All values of mean nearest-neighbour distance, formation energy, density and maximum zone-centre phonon frequency without LO shift in this table come from PET-MAD-S 1.6 calculations performed with UPET on 17 crystals that contain indium.

```
crystal     structure  mean nearest-neighbour distance (Å)  formation energy (eV/atom)  density (g/cm³)  max. phonon at Γ, no LO shift (cm⁻¹)
InAg6Bi          Pmm2                                 2.94                       0.027             10.3                                141.64
Ga2InAg3C3      P-62m                                 2.08                       0.555              7.0                                696.70
GaIn2As2N        Imm2                                 2.35                      -0.130              5.9                                429.86
InCuNF           P3m1                                 2.01                      -0.609              5.8                                573.48
Al2In3Sb4N        R3m                                 2.56                       0.062              5.2                                535.06
In4BAs2N3         R3m                                 2.11                       0.259              6.0                               1268.39
Sc3InN4         P-6m2                                 2.15                      -1.574              4.6                                591.89
YInMoSiS8       I-4m2                                 2.26                      -0.842              3.3                                537.88
In3BN4             Cm                                 1.85                      -0.011              6.6                                911.60
In2MoB2          Imm2                                 2.10                       0.394              7.4                                792.21
Ga2InAsN2          Cm                                 2.07                      -0.261              6.2                                598.98
Al2GaInSb4        R3m                                 2.68                      -0.236              4.9                                319.34
BaInPt          P-6m2                                 3.00                      -0.789              8.3                                158.39
Sc3Al2InN6       P4mm                                 2.07                      -1.465              5.0                                813.98
K4TaInCl12       R-3m                                 2.60                      -1.879              2.8                                373.33
In6AsP5          P3m1                                 2.56                      -0.374              4.9                                334.06
InCu2Au         F-43m                                 2.72                      -0.014             11.7                                160.47
```

There is a general tendency for the maximum zone-centre phonon frequency without LO shift to be lower where the mean nearest-neighbour distance is larger. An exception is In4BAs2N3: its mean nearest-neighbour distance (2.11 Å) is larger than that of InCuNF (2.01 Å), yet its maximum zone-centre phonon frequency without LO shift, 1268.39 cm⁻¹, is higher than that of InCuNF (573.48 cm⁻¹). Close agreement in mean nearest-neighbour distance between In4BAs2N3 (2.11 Å) and Sc3InN4 (2.15 Å) is not matched by their maximum zone-centre phonon frequency without LO shift, which is 1268.39 cm⁻¹ and 591.89 cm⁻¹. Averaged over the 3 entries that contain boron, the maximum zone-centre phonon frequency without LO shift is 990.73 cm⁻¹, whereas the remaining crystals average 447.50 cm⁻¹.